A look at effective hole mass and refractive index in crystals that contain zinc

For 9 crystals that contain zinc, we calculated the effective hole mass and refractive index with r2SCAN+D3(BJ), using the unnamed plane-wave code, and gathered the results in the table.

\begin{tabular}{lrr}
\hline
crystal & hole mass (mₑ) & long-wavelength refractive index \\
\hline
Zn2Ge2AsP3 (C2) & 0.19 & 3.3 \\
ZnGeP2 (I-42d) & 0.21 & 3.2 \\
ZnSe (zinc blende) & 0.28 & 2.5 \\
Zn2AlAgSe4 (I-42m) & 0.40 & 2.5 \\
Zn2AlAgS4 (I-42m) & 0.70 & 2.3 \\
Zn2AlCuS4 (I-42m) & 0.76 & 2.4 \\
Zn2AlAgSe2S2 (Fmm2) & 0.91 & 2.4 \\
ZnAg2SiS4 (Pmn2\_1) & 1.01 & 2.4 \\
MgTiZnSnO6 (R3) & 1.51 & 2.1 \\
\hline
\end{tabular}

Zn2Ge2AsP3 has the highest refractive index in the table, at 3.3, and MgTiZnSnO6 the lowest, at 2.1. There is a clear tendency here for a larger effective hole mass to come with a lower refractive index. The trend does not hold for Zn2AlAgSe2S2 and Zn2AlAgS4. With 0.91 mₑ against 0.70 mₑ, Zn2AlAgSe2S2 is the one whose effective hole mass is larger, but its refractive index is higher (2.4 against 2.3).